We calculated the band gaps of 11 crystals of space group Cm that contain antimony with PBEsol, using Quantum ESPRESSO 7.5, and collected the results in the table below. Mean atomic masses were taken from the formulas rather than calculated.

| crystal | band gap (eV) | mean atomic mass (u) |
|---|---|---|
| AlGaSbP | 0.3 | 62.4 |
| In4CdSb4Se | 0.0 | 113.8 |
| Al4BiSb3 | 0.7 | 85.3 |
| GaIn5Sb3As3 | 0.0 | 102.8 |
| Al5GaSb6 | 0.8 | 77.9 |
| GaInSb2 | 0.0 | 107.0 |
| AlGa2Sb3 | 0.2 | 88.6 |
| Al5GaSbAs3P2 | 0.9 | 51.1 |
| Ta2NbSbO10 | 2.3 | 52.6 |
| Al2GaInSbAsP2 | 0.0 | 62.1 |
| AlGa4BSb6 | 0.0 | 87.3 |

Averaged over the 4 crystals that contain indium, the band gap is 0.0 eV. For the others it is 0.7 eV. Ordering the crystals by rising band gap puts them roughly in order of falling mean atomic mass. Al4BiSb3 and Al2GaInSbAsP2 are an exception. Al4BiSb3 has a larger band gap than Al2GaInSbAsP2 (0.7 eV and 0.0 eV), but a higher mean atomic mass (85.3 u and 62.1 u).